# The maximum atomic spin moments of crystals that contain cobalt from calculation

We calculated the maximum atomic spin moments of 8 crystals that contain cobalt with HISS in the unnamed plane-wave code. The table collects the results. All crystal structures were relaxed beforehand with r2SCAN. The mean atomic mass follows from the formula and is not a calculated result.

```
crystal	mean atomic mass (u)	max. spin moment of an atom (μB)
TaAlCo2 (Heusler)	81.45	1.439
Ga2Co3Sn2 (Immm)	79.09	1.677
Ga2Co3GeSn (C2/c)	72.51	1.210
FeCoRuGe (F-43m)	72.12	3.399
FeCoRuGe (P3m1)	72.12	3.507
FeCo4Ni4 (I4/mmm)	58.48	3.357
BaSrCo6O8 (Immm)	44.16	2.643
BaCoF6 (R-3m)	38.78	3.685
```

The maximum atomic spin moment is largest for BaCoF6 (3.685 μB) and smallest for Ga2Co3GeSn (1.210 μB). Where the maximum atomic spin moment is larger, the mean atomic mass is mostly lower. Against this tendency, FeCoRuGe (P3m1) has a larger maximum atomic spin moment than BaSrCo6O8 (3.507 μB and 2.643 μB) and still a higher mean atomic mass (72.12 u and 44.16 u). The mean maximum atomic spin moment is 3.421 μB for the 3 crystals that contain iron and 2.131 μB for the others.